Crystals that contain titanium: minimum direct gaps

For 16 crystals that contain titanium, the minimum direct gaps were calculated with B3LYP, using VASP 6.6.1, and the results are collected in the following table. The calculations use structures that had previously been relaxed with PBE. The column with the mean atomic mass requires no calculation, since it is determined by the formula alone. Whether all of these crystals can actually be made is not shown by calculations of this kind, and some of them exist only on paper.

```
crystal            structure  mean atomic mass (u)  minimum direct gap (eV)
TiSiO4                 F-43m                 23.32                    6.144
MgTiO3                  C2/m                 24.03                    5.766
CaTiO3      cubic perovskite                 27.19                    4.108
TiGeO4                  Cmmm                 30.75                    3.047
ZrTiO4                P2_1/m                 33.85                    4.642
ZrTiO4                P4/nbm                 33.85                    4.819
Sr2TiSnO6               I4/m                 43.78                    4.669
BaTiO3                  P4mm                 46.64                    4.060
Ba2TiSnO6             P4/mmm                 53.72                    4.479
ZrTi2Pb3O9              P4mm                 63.50                    4.436
ZrTiPb2O6             P4/mmm                 64.95                    3.846
TiSnPb2O6               Pmm2                 67.70                    3.482
HfTiPb2O6               Pmm2                 73.68                    4.000
ZrTiSe4               P2_1/m                 75.83                    1.558
TiPtSi          half-Heusler                 90.34                    3.010
HfTiPb2Se6              Pmm2                111.46                    1.687
```

TiSiO4 shows the largest minimum direct gap in the table (6.144 eV), while the smallest belongs to ZrTiSe4 (1.558 eV). The minimum direct gap and the mean atomic mass tend to move in opposite directions: where the minimum direct gap is larger, the mean atomic mass is usually lower. Not every pair follows this pattern. For ZrTi2Pb3O9 the minimum direct gap is 4.436 eV and for TiGeO4 it is 3.047 eV, so ZrTi2Pb3O9 has the larger minimum direct gap, yet the mean atomic mass of ZrTi2Pb3O9, 63.50 u, is higher than the 30.75 u of TiGeO4. A mean minimum direct gap of 4.423 eV is found for the 13 crystals that contain oxygen, compared with 2.085 eV for the rest.